The table lists Fermi velocity and density for 7 crystals of space group P6_3/mmc, calculated at the PBE level with SIESTA 5.4.2. Mean atomic masses derive from the chemical formulas, not from the calculations.

```
crystal,mean Fermi velocity (×10⁵ m/s),mean atomic mass (u),density (g/cm³)
Cd,11.860,112.4,8.44
NbP,4.198,61.9,5.27
Y,2.404,88.9,4.55
Ag,13.917,107.9,10.11
Re,5.232,186.2,20.63
Ir,5.485,192.2,21.92
NiSi,6.702,43.4,4.65
```

The density ranges from 4.55 g/cm³ for Y to 21.92 g/cm³ for Ir. Where the density is higher, the mean atomic mass is usually higher too. Compared with Y, NbP has a higher density, 5.27 g/cm³ against 4.55 g/cm³, but a lower mean atomic mass, 61.9 u against 88.9 u. Despite heavier atoms, Y falls below NbP in density since its volume per atom, 32.462 Å³, is larger than 19.527 Å³.